### Calculated density and mean nearest-neighbour distance for crystals of space group Fmm2

For 9 crystals of space group Fmm2, we compute the density and mean nearest-neighbour distance with PBEsol, using VASP, and collect the results in the table below.

```
crystal       density (g/cm³)  mean nearest-neighbour distance (Å)
Sn2Se3S                   5.8                                 2.56
Pd12Sn3Sb                11.6                                 2.77
CdCu2GeTe4                6.1                                 2.59
In3Au12Sb                16.2                                 2.88
Al3Cu2Ir                  8.1                                 2.42
PtRu7                    13.9                                 2.63
Mg2ZnHgTe2S2              4.9                                 2.49
Al3InAs2P2                3.7                                 2.42
TiTa3Zn2Si2              10.7                                 2.74
```

Most crystals follow one pattern here: the higher the density, the larger the mean nearest-neighbour distance. The trend breaks for Al3Cu2Ir and Sn2Se3S. Although the density of Al3Cu2Ir is higher (8.1 g/cm³, compared with 5.8 g/cm³ for Sn2Se3S), the mean nearest-neighbour distance of Al3Cu2Ir is smaller (2.42 Å, compared with 2.56 Å). In3Au12Sb has the highest density in the table (16.2 g/cm³), and Al3InAs2P2 has the lowest density (3.7 g/cm³). Some of these crystals exist only on paper, and calculations like these do not reveal whether all of them can be made.